Below, 15 point defects in crystals that contain aluminium are compared by their defect formation energy and maximum shift of a host atom, each calculated with PET-MAD-S 1.6 as implemented in UPET 0.3.1.

```
crystal     crystal structure                                                                              defect  defect formation energy (eV)  max. shift of a host atom (Å)
AlIr                     P3m1  Al vacancy (site 3 of 4), −3% biaxial strain in the (0001) plane, cell of 31 atoms                           0.7                           0.06
TiNbAlC                 P-3m1                                                    H interstitial, cell of 33 atoms                           0.2                           0.08
Al7Mo                    Pm-3                                                    C interstitial, cell of 33 atoms                           1.3                           0.25
TiAl2                I4_1/amd                         Ti-on-Al antisite (next to 8 Al and 4 Ti), cell of 24 atoms                           1.9                           0.07
Al5GaAs3P3               P3m1                                    As-on-P antisite (site 3 of 3), cell of 48 atoms                           0.2                           0.06
Al6Ag                    C2/m                         Ag-on-Al antisite (next to 3 Ag and 9 Al), cell of 28 atoms                          -0.1                           0.04
Sc3AlCu2               P4/mmm                                   Al-on-Sc antisite (8-fold site), cell of 24 atoms                           0.2                           0.16
Ca2Al7Cu                 P4mm                               Ca vacancy (next to 12 Al and 4 Cu), cell of 39 atoms                           3.1                           0.10
Ti2AlCu                  Pmmm                                                 Ti-on-Cu antisite, cell of 32 atoms                           0.6                           0.06
Al2Mo3C                P4_132                                                        Mo vacancy, cell of 23 atoms                           2.0                           0.17
ScAlAg2               Heusler                                                        Sc vacancy, cell of 31 atoms                           1.5                           0.83
AlGaIn2N4                 I-4                                                 In-on-Ga antisite, cell of 32 atoms                           1.4                           0.16
Ti3Al2Mo                P-3m1                                                 Ti-on-Mo antisite, cell of 54 atoms                           0.7                           0.06
Be2AlGaIr4               R-3m                                                 Be-on-Ga antisite, cell of 32 atoms                           0.1                           0.06
Al2GaAs3                 P3m1                                As vacancy (next to 1 Al and 3 Ga), cell of 23 atoms                           3.7                           0.57
```

- At one end of the range sits the As vacancy in Al2GaAs3, with a defect formation energy of 3.7 eV. At the other end is the Ag-on-Al antisite in Al6Ag, with -0.1 eV.
- The defect formation energy and the maximum shift of a host atom tend to rise together, with a higher defect formation energy generally accompanied by a larger maximum shift of a host atom.
- Still, there are departures from the trend, such as the Ca vacancy in Ca2Al7Cu and the C interstitial in Al7Mo. Here the Ca vacancy in Ca2Al7Cu has the higher defect formation energy, at 3.1 eV against 1.3 eV, while its maximum shift of a host atom is smaller, at 0.10 Å against 0.25 Å.

All defects considered here are neutral. Their energies are for atoms exchanged with the pure elements.